Calculations with PBEsol in the unnamed plane-wave code provide the elastic constant C33 and c-axis product of resistivity and mean free path of the 17 crystals that contain niobium shown in the table below.

```json
[
  {"crystal": "NbVC2", "structure": "P-6m2", "C33 (GPa)": 697, "c-axis product of resistivity and mean free path (×10⁻¹⁶ Ω m²)": 5.631},
  {"crystal": "Ti2NbC2N", "structure": "I4mm", "C33 (GPa)": 618, "c-axis product of resistivity and mean free path (×10⁻¹⁶ Ω m²)": 8.563},
  {"crystal": "HfNbVN3", "structure": "I4mm", "C33 (GPa)": 515, "c-axis product of resistivity and mean free path (×10⁻¹⁶ Ω m²)": 164.090},
  {"crystal": "NbW3", "structure": "P4/mmm", "C33 (GPa)": 492, "c-axis product of resistivity and mean free path (×10⁻¹⁶ Ω m²)": 8.872},
  {"crystal": "Hf2NbCN2", "structure": "P3m1", "C33 (GPa)": 475, "c-axis product of resistivity and mean free path (×10⁻¹⁶ Ω m²)": 11.936},
  {"crystal": "Ta2NbVC2", "structure": "P3m1", "C33 (GPa)": 468, "c-axis product of resistivity and mean free path (×10⁻¹⁶ Ω m²)": 32.946},
  {"crystal": "NbMoN", "structure": "P3m1", "C33 (GPa)": 423, "c-axis product of resistivity and mean free path (×10⁻¹⁶ Ω m²)": 6.233},
  {"crystal": "NbAlMo2", "structure": "P4/mmm", "C33 (GPa)": 383, "c-axis product of resistivity and mean free path (×10⁻¹⁶ Ω m²)": 5.324},
  {"crystal": "TaNbRu3W", "structure": "P4mm", "C33 (GPa)": 370, "c-axis product of resistivity and mean free path (×10⁻¹⁶ Ω m²)": 10.313},
  {"crystal": "NbVMo", "structure": "I4mm", "C33 (GPa)": 337, "c-axis product of resistivity and mean free path (×10⁻¹⁶ Ω m²)": 7.841},
  {"crystal": "TiNbN2", "structure": "R3m", "C33 (GPa)": 336, "c-axis product of resistivity and mean free path (×10⁻¹⁶ Ω m²)": 11.348},
  {"crystal": "Nb2Mo3", "structure": "R-3m", "C33 (GPa)": 332, "c-axis product of resistivity and mean free path (×10⁻¹⁶ Ω m²)": 7.387},
  {"crystal": "NbAlCo2", "structure": "P4/mmm", "C33 (GPa)": 318, "c-axis product of resistivity and mean free path (×10⁻¹⁶ Ω m²)": 8.219},
  {"crystal": "NbAlPtRu", "structure": "P4mm", "C33 (GPa)": 311, "c-axis product of resistivity and mean free path (×10⁻¹⁶ Ω m²)": 10.218},
  {"crystal": "Ta3Nb", "structure": "P4/mmm", "C33 (GPa)": 284, "c-axis product of resistivity and mean free path (×10⁻¹⁶ Ω m²)": 4.079},
  {"crystal": "NbVSi", "structure": "P3m1", "C33 (GPa)": 232, "c-axis product of resistivity and mean free path (×10⁻¹⁶ Ω m²)": 11.131},
  {"crystal": "NbAlCO", "structure": "P3m1", "C33 (GPa)": 214, "c-axis product of resistivity and mean free path (×10⁻¹⁶ Ω m²)": 27.038}
]
```

- Within this set, the largest c-axis product of resistivity and mean free path belongs to HfNbVN3 (164.090 ×10⁻¹⁶ Ω m²), while the smallest c-axis product of resistivity and mean free path is found for Ta3Nb (4.079 ×10⁻¹⁶ Ω m²).
- The c-axis product of resistivity and mean free path and the elastic constant C33 show no discernible correlation here.
- The 5 crystals that contain vanadium have a mean c-axis product of resistivity and mean free path of 44.328 ×10⁻¹⁶ Ω m², compared with 9.961 ×10⁻¹⁶ Ω m² for the remainder.